This table collects calculated transverse speed of sound and Young's modulus for 11 crystals of space group C2/m, obtained with MACE-MPA-0 in MACE.

<table>
<tr><th>crystal</th><th>transverse speed of sound (km/s)</th><th>Young's modulus (GPa)</th></tr>
<tr><td>W3Si4Ge2</td><td>4.1</td><td>425.20</td></tr>
<tr><td>VMnSi4</td><td>4.9</td><td>297.52</td></tr>
<tr><td>Ta2NbAl9</td><td>4.3</td><td>281.83</td></tr>
<tr><td>CoNi3</td><td>3.4</td><td>272.35</td></tr>
<tr><td>Fe2CoNi4Pd</td><td>3.3</td><td>244.96</td></tr>
<tr><td>Fe3Co2</td><td>3.4</td><td>240.89</td></tr>
<tr><td>Mg2SiGeO6</td><td>4.1</td><td>205.65</td></tr>
<tr><td>Mg4HfTiO8</td><td>4.0</td><td>189.11</td></tr>
<tr><td>Cd2Sn3O8</td><td>2.3</td><td>94.97</td></tr>
<tr><td>Y2InCu3O6</td><td>2.5</td><td>91.37</td></tr>
<tr><td>Al4NiCu</td><td>2.6</td><td>85.49</td></tr>
</table>

A higher Young's modulus mostly goes with a higher transverse speed of sound in this table. An exception appears when CoNi3 is compared with Mg2SiGeO6. With a Young's modulus of 272.35 GPa against 205.65 GPa, CoNi3 has the higher Young's modulus, while its transverse speed of sound (3.4 km/s) is lower than that of Mg2SiGeO6 (4.1 km/s). Fe2CoNi4Pd and Mg4HfTiO8 also depart from the tendency. Although Fe2CoNi4Pd has the higher Young's modulus of the two (244.96 GPa against 189.11 GPa), its transverse speed of sound of 3.3 km/s is lower than the 4.0 km/s found for Mg4HfTiO8. Crystals that contain silicon, 3 in number, have a mean Young's modulus of 309.46 GPa, while the rest average 187.62 GPa.